Data for crystals of space group Pmn2_1 that contain nitrogen: band gap and lattice parameter c

This table contains calculated band gap and lattice parameter c for 14 crystals of space group Pmn2_1 that contain nitrogen. Method: r2SCAN. Code: VASP.

| crystal | band gap (eV) | c (Å) |
|---|---|---|
| VWN2 | 0.0 | 5.5494 |
| HfTi3N2 | 0.0 | 5.0477 |
| NbNCl | 0.0 | 5.1016 |
| HfTaN | 0.0 | 5.5520 |
| GaBSbN | 0.0 | 5.7275 |
| GaBAsN | 0.6 | 5.4427 |
| B2PN | 0.6 | 4.7435 |
| Al2PN | 0.7 | 5.5344 |
| GaBPN | 1.2 | 5.2878 |
| InAlN2 | 1.5 | 5.2810 |
| SiCN2 | 2.0 | 6.1223 |
| Zn3MoN4 | 2.5 | 5.3036 |
| Zn3WN4 | 3.0 | 5.3179 |
| AlBN2 | 4.9 | 4.5177 |

No clear relation between lattice parameter c and band gap appears in this table. The lattice parameter c is largest for SiCN2 and smallest for AlBN2, at 6.1223 Å and 4.5177 Å respectively.